### Table of effective electron mass and band gap for single layers

Listed here are 6 single layers with their effective electron mass and band gap. These are calculated values, obtained with AM05 in SIESTA 5.4.2, not measurements. The crystal structures were relaxed beforehand with PBE, a different method from the one used for the values here.

```
crystal      electron mass (mₑ)  band gap (eV)
Al5Ga2InSe8                 0.5           2.04
Al3GaSe4                    0.5           1.98
Al2GaInSe4                  0.5           2.04
InGe2SbS5                   0.2           0.85
AlGaIn2Se4                  0.2           1.65
GaIn3Se4                    0.2           1.48
```

Broadly, the effective electron mass follows the band gap: a larger band gap mostly goes with a larger effective electron mass.